For 11 crystals with the Heusler structure I computed the minimum optical phonon frequency, bulk modulus and elastic constant C44 with PET-OMAD-S in UPET 0.3.1, and the results are collected in the table below. The mean atomic mass column comes straight from the chemical formula rather than from the calculations.

| crystal | min. optical phonon at Γ (cm⁻¹) | mean atomic mass (u) | bulk modulus (GPa) | C44 (GPa) |
|---|---|---|---|---|
| YPd2Sn | 69.64 | 105.1 | 115 | 33 |
| LuTlCu2 | 104.33 | 126.6 | 90 | 43 |
| AuPd2Bi | 98.90 | 154.7 | 140 | 44 |
| HfInAu2 | 85.52 | 171.8 | 138 | 53 |
| ScInAu2 | 72.64 | 138.4 | 110 | 53 |
| TiAlAu2 | 78.53 | 117.2 | 143 | 58 |
| Zn2AgAu | 95.79 | 108.9 | 119 | 59 |
| TiZnAg2 | 118.21 | 82.2 | 118 | 73 |
| Ni2AgSn | 151.91 | 86.0 | 151 | 80 |
| MgInNi2 | 132.75 | 64.1 | 114 | 83 |
| TiAlCu2 | 132.21 | 50.5 | 132 | 94 |

Looking at the elastic constant C44, the extremes are TiAlCu2 at 94 GPa and YPd2Sn at 33 GPa. There is a general tendency for the elastic constant C44 to be lower where the mean atomic mass is higher, with some exceptions. This does not hold for HfInAu2 and YPd2Sn: the mean atomic mass of HfInAu2 is higher (171.8 u compared with 105.1 u), but its elastic constant C44 is higher, 53 GPa against 33 GPa. For the 3 crystals that contain titanium, the mean elastic constant C44 is 75 GPa. The rest of the table averages 56 GPa.